Results for hydrogen interstitials: maximum gap near the Fermi level and maximum shift of a host atom

For 10 hydrogen interstitials, we calculated the maximum gap near the Fermi level and maximum shift of a host atom with PBEsol, using VASP. The results are collected in the table.

```
crystal	crystal structure	defect	max. gap near the Fermi level (eV)	max. shift of a host atom (Å)
Zn4SiSnO8	I-4	H interstitial, cell of 29 atoms	1.6	0.2
ScAlCO	P6_3mc	H interstitial, cell of 33 atoms	0.9	0.1
AlP	wurtzite	H interstitial, cell of 37 atoms	1.7	0.7
Hf2GeSnO8	Cmmm	H interstitial, cell of 25 atoms	2.2	0.3
GeO2	P3_221	H interstitial, cell of 28 atoms	3.0	0.4
MgZnGeO4	Imma	H interstitial, cell of 29 atoms	1.5	0.4
Al2SiO5	Cmcm	H interstitial, cell of 49 atoms	5.4	0.3
SiGe	zinc blende	H interstitial, cell of 33 atoms	0.4	0.5
ScAlN2	R-3m	H interstitial, cell of 29 atoms	0.8	0.1
MgZn4O5	Cm	H interstitial, cell of 31 atoms	1.0	0.4
```

- The maximum gap near the Fermi level does not follow the maximum shift of a host atom in any clear way here.
- If you split the table into the 7 crystals that contain oxygen and the rest, the mean maximum gap near the Fermi level is 2.2 eV for the first group and 1.0 eV for the second.
- With 5.4 eV, the maximum gap near the Fermi level of the H interstitial in Al2SiO5 is the largest in this table. The maximum gap near the Fermi level of the H interstitial in SiGe, 0.4 eV, is the smallest.